The formation energy and volume per atom given here for 13 crystals of space group I4/mmm that contain nickel were calculated, with PBE as the method and VASP 6.6.1 as the code. Unlike the other columns, the mean atomic mass is simply worked out from the formula.

| crystal | formation energy (eV/atom) | volume per atom (Å³) | mean atomic mass (u) |
|---|---|---|---|
| DyNiB4 | -0.58 | 10.0 | 44.07 |
| SmNiB4 | -0.56 | 10.4 | 42.05 |
| Zn4Be8Ni | 0.15 | 10.5 | 30.18 |
| PrNiB4 | -0.51 | 10.7 | 40.47 |
| Ta4Ni4Si7 | -0.56 | 13.2 | 77.01 |
| NdAl4Fe4Ni4 | -0.26 | 13.7 | 54.64 |
| HoZn4Al4Ni4 | -0.45 | 14.2 | 59.17 |
| TmAl8Ni4 | -0.59 | 14.3 | 47.66 |
| HoGa8Ni4 | -0.42 | 14.6 | 73.65 |
| La2Mn10Ni | 0.26 | 16.0 | 68.15 |
| Ho3Ni2P6 | -0.84 | 18.3 | 72.55 |
| Ho2Ga10Ni | -0.35 | 18.7 | 83.52 |
| Ba3Ni4Si4Ge12 | -0.30 | 19.6 | 70.90 |

We see no clear connection between the formation energy and the volume per atom among these crystals. The formation energy barely separates DyNiB4 and TmAl8Ni4, at -0.58 eV/atom and -0.59 eV/atom. The volume per atom does: 10.0 Å³ against 14.3 Å³.